**Computed density of states near the Fermi level and mean nearest-neighbour distance of sheets that contain molybdenum**

Here 11 sheets that contain molybdenum appear with their density of states near the Fermi level and mean nearest-neighbour distance, each computed with PBE using GPAW.

| crystal | DOS within 0.2 eV of the Fermi level (states/eV per atom) | mean nearest-neighbour distance (Å) |
|---|---|---|
| Zr2Mo2Te3Se5 | 0.8 | 2.644 |
| MoSnTe4 | 0.7 | 2.825 |
| CrMoPb2Te6 | 0.7 | 2.801 |
| ZrMoTe2Se2 | 0.6 | 2.664 |
| HfMoS4 | 0.6 | 2.461 |
| TaMoSe2S2 | 0.5 | 2.477 |
| VMoTe4 | 0.5 | 2.718 |
| TiMo2Se3S3 | 0.4 | 2.459 |
| NbMo2SeS5 | 0.4 | 2.436 |
| CrMoGe2S6 | 0.4 | 2.321 |
| Nb2ReMoS8 | 0.3 | 2.415 |

In most pairs of crystals, the one with the higher density of states near the Fermi level also has the larger mean nearest-neighbour distance. Zr2Mo2Te3Se5 breaks the pattern relative to VMoTe4. Its density of states near the Fermi level is higher (0.8 states/eV per atom against 0.5 states/eV per atom), and still its mean nearest-neighbour distance is smaller (2.644 Å against 2.718 Å). Of all entries, MoSnTe4 reaches the largest mean nearest-neighbour distance (2.825 Å), while CrMoGe2S6 stays at the smallest (2.321 Å).